The product of resistivity and mean free path and basal-plane Drude plasma energy in the following table are calculated values. They were obtained with r2SCAN in the unnamed plane-wave code for 9 crystals that contain copper. Note the two steps: the structures were relaxed with PBEsol, and the properties were calculated afterwards with a different method. The column with the mean atomic mass was not calculated in the simulations but taken from the formula of each crystal.

| crystal | structure | resistivity × mean free path (×10⁻¹⁶ Ω m²) | mean atomic mass (u) | basal-plane Drude plasma energy (eV) |
|---|---|---|---|---|
| LaCuSi | P6_3/mmc | 41.467 | 77 | 2.7 |
| Ti2CuRh | P4mm | 12.097 | 66 | 3.8 |
| YCu5 | P6/mmm | 9.673 | 68 | 4.9 |
| Ti2AlCu | I4/mmm | 7.314 | 47 | 5.4 |
| In2CuRh | P4/mmm | 11.438 | 99 | 5.5 |
| NiCu2Ag | I4/mmm | 9.233 | 73 | 5.8 |
| CuAg2Ru | P3m1 | 8.373 | 95 | 6.5 |
| AlNiCu | I4mm | 7.408 | 50 | 6.9 |
| CdCuSi | P6_3/mmc | 7.991 | 68 | 7.7 |

Crystals with a larger product of resistivity and mean free path tend to have a lower basal-plane Drude plasma energy. CuAg2Ru and Ti2AlCu go against this tendency. The product of resistivity and mean free path is 8.373 ×10⁻¹⁶ Ω m² for CuAg2Ru and 7.314 ×10⁻¹⁶ Ω m² for Ti2AlCu, so it is larger for CuAg2Ru, but the basal-plane Drude plasma energy of CuAg2Ru is higher: 6.5 eV compared with 5.4 eV. With 41.467 ×10⁻¹⁶ Ω m², the product of resistivity and mean free path of LaCuSi is the largest in this table. The product of resistivity and mean free path of Ti2AlCu, 7.314 ×10⁻¹⁶ Ω m², is the smallest.